Listed are 6 crystals that contain antimony with their Debye temperature and net spin moment per atom, all calculated with PBEsol as implemented in VASP.

| crystal | structure | elastic Debye temperature (K) | net moment per atom (μB) |
|---|---|---|---|
| CsMnSb | P4/nmm | 154.84 | 0.0 |
| ZrCoSb | half-Heusler | 403.20 | 0.0 |
| NiSb2O6 | P-31m | 481.44 | 0.2 |
| MnPdSb | half-Heusler | 225.17 | 1.3 |
| TbNiSb | half-Heusler | 302.85 | 2.0 |
| GdNiSb | half-Heusler | 304.87 | 2.3 |

Averaged over the 3 crystals that contain nickel, the net spin moment per atom is 1.5 μB, compared with 0.4 μB for the rest. In this set, Debye temperatures and net spin moments per atom vary without any clear connection.